We calculated the mean nearest-neighbour distance and longitudinal speed of sound for 6 crystals that contain tin and collected the results in the table below. The method was SCAN, and the program was VASP 6.6.1. The column with the mean atomic mass was taken from the formulas, not from the calculations.

```
crystal,mean nearest-neighbour distance (Å),mean atomic mass (u),longitudinal speed of sound (km/s)
ZrSnO3 (cubic perovskite),2.2424,52,6.797
Ba2ZrSnO6 (P4/mmm),2.2433,58,6.786
SiSn (zinc blende),2.6063,73,5.192
SnSe (rock salt),3.0007,99,3.989
SnPb3Te3Se (P4/mmm),3.1350,150,3.275
SnTe (rock salt),3.1700,123,3.603
```

When we sorted the crystals by mean atomic mass and then by longitudinal speed of sound, the second order was exactly the reverse of the first, with no exception. The highest longitudinal speed of sound in the table belonged to ZrSnO3, with 6.797 km/s, and the lowest to SnPb3Te3Se, with 3.275 km/s.